The table below lists the density and volume per atom of 17 crystals that contain carbon, which we calculate with PET-OMat-S in UPET.

```
crystal               density (g/cm³)  volume per atom (Å³)
MgBC (P-6m2)                      3.0                  8.82
CaZnC2O6 (R-3)                    3.4                 11.17
Si4GeC3 (Cm)                      3.6                 12.81
Ba3C (P6_3/mcm)                   3.7                 47.61
VSiC2 (R3m)                       3.9                 11.07
Si3Sn2C3 (R3m)                    4.4                 17.03
CuSiC (half-Heusler)              4.7                 12.13
SiSnC2 (P-4m2)                    5.4                 13.18
ZrTiC2 (R-3m)                     5.8                 11.65
Nb3CS2 (P-3m1)                    6.7                 14.75
Ta3Si3Ge5C (P3m1)                 6.8                 20.30
ZrNb2CN2 (P3m1)                   7.6                 11.59
Nb6CN2 (P-31m)                    7.9                 13.96
Mo3PC2 (R32)                      8.0                 11.84
ErNi2B2C (I4/mmm)                 8.2                 10.70
GePb4C3 (Amm2)                    8.6                 22.61
Ta3Nb3C2N4 (Pm)                  10.5                 11.85
```

In this table, the volume per atom does not follow the density in any clear way. Dividing the mean atomic mass (in u) by the volume per atom (in Å³) and multiplying by 1.6605 gives the density in g/cm³. The density ranges from 3.0 g/cm³ for MgBC to 10.5 g/cm³ for Ta3Nb3C2N4. Not every crystal here is known to exist outside of calculations, and this kind of calculation cannot settle whether it can be made.